For 8 crystals of two elements, the maximum atomic spin moment, Fermi velocity and density of states near the Fermi level were calculated with WC using PySCF and are given below. These calculations start from structures relaxed with PBEsol. Unlike the other columns, the mean atomic mass comes directly from the formula, not from the calculations.

```
crystal,max. spin moment of an atom (μB),mean atomic mass (u),mean Fermi velocity (×10⁵ m/s),DOS within 0.2 eV of the Fermi level (states/eV per atom)
CoCu (WC type),1.6,61.24,3.484,0.91
TiCu (CsCl type),1.1,55.71,3.131,0.76
FeCo (R-3m),2.5,57.39,3.028,1.02
HfCu (CsCl type),0.5,121.02,2.859,1.24
MoP (zinc blende),0.8,63.46,2.752,1.07
Fe3Si (Fm-3m),2.6,48.91,2.689,0.71
Ru3Si (Fm-3m),1.1,82.82,2.460,1.28
CePt (CsCl type),0.0,167.60,1.869,3.10
```

Crystals with a higher mean atomic mass tend to have a smaller maximum atomic spin moment. Compared with TiCu, CoCu has a higher mean atomic mass, 61.24 u against 55.71 u, and nevertheless a larger maximum atomic spin moment, 1.6 μB against 1.1 μB. The maximum atomic spin moment spans from 0.0 μB for CePt to 2.6 μB for Fe3Si.